For this comparison I took 20 crystals with the wurtzite structure and calculated their formation energy and lattice parameter a with PET-MAD-S 1.6, using UPET 0.3.1. Unlike the other values, the mean atomic mass comes straight from the chemical formula.

```
crystal,formation energy (eV/atom),mean atomic mass (u),a (Å)
BAs,-0.08,43,3.3735
BP,-0.48,21,3.1960
WN,-0.16,99,2.9543
InSe,-0.38,97,4.0297
BN,-1.34,12,2.5424
MgTe,-1.08,76,4.5729
GaGe,0.18,71,3.8028
SiSn,0.17,73,4.2518
CuSe,-0.18,71,3.7794
WP,0.17,107,3.0440
InN,-0.13,64,3.5460
CdS,-0.83,72,4.1689
LaTe,-1.26,133,4.8165
GaAs,-0.43,72,3.9958
InSb,-0.23,118,4.6057
GeSn,0.03,96,4.3359
InSi,0.47,71,4.0373
ZnTe,-0.59,96,4.3090
NbN,-0.92,53,3.1477
AlAs,-0.61,51,4.0079
```

The highest formation energy in the table belongs to InSi, at 0.47 eV/atom, and the lowest to BN, at -1.34 eV/atom. The formation energy tells me little about the mean atomic mass here. The two do not seem to be related in any clear way.